# Computed values for crystals of four elements: effective electron masses

The table lists effective electron masses for 20 crystals of four elements, calculated with PBE in CP2K. Keep in mind where the structures come from. They were relaxed earlier with PBEsol. A note on the mass column. No calculation is needed for it. It comes from the chemical formula alone.

```
crystal             electron mass (mₑ)  mean atomic mass (u)
ZnCdSiTe4 (Ama2)                  0.68                 102.3
Al2GaInN4 (P3m1)                  0.22                  36.8
MgZnSi2O6 (R3)                    0.39                  24.2
BaSrTi2O6 (Fm-3m)                 0.55                  41.7
Sr2ZrHfO6 (Amm2)                  0.66                  54.1
AgAuRe2O8 (I-4)                   0.83                  67.1
YScGaN3 (P3m1)                    0.36                  40.9
Mg2SiSnO6 (R3)                    0.38                  29.1
Ta2NbSbO10 (Pmm2)                 0.59                  52.6
NaGeNO (Pca2_1)                   0.34                  31.4
AlGaInAs3 (Imm2)                  0.04                  72.7
BaGa2Si2O8 (P-3)                  0.46                  35.5
TiSnS2O2 (Cmmm)                   0.39                  43.8
SiGeSn2O8 (Cmm2)                  0.22                  38.8
MgCdSn2O6 (Pmn2_1)                0.20                  47.0
Sr2CaTeO6 (C2/m)                  0.53                  43.9
NbInPb2O6 (P4/mmm)                0.44                  71.8
Ti2Pt2SiGe (R3m)                  0.54                  97.8
YGaInN3 (C2/m)                    0.12                  52.6
HfSiCO6 (P1)                      1.81                  35.0
```

Start with the extremes. HfSiCO6 has the largest effective electron mass in the table, at 1.81 mₑ. AlGaInAs3 has the smallest, at 0.04 mₑ. Look at the effective electron mass and mean atomic mass columns side by side. No clear trend appears in this set. Compare two groups. Group one: the 4 crystals that contain indium, with a mean effective electron mass of 0.20 mₑ. Group two: the rest, with 0.56 mₑ.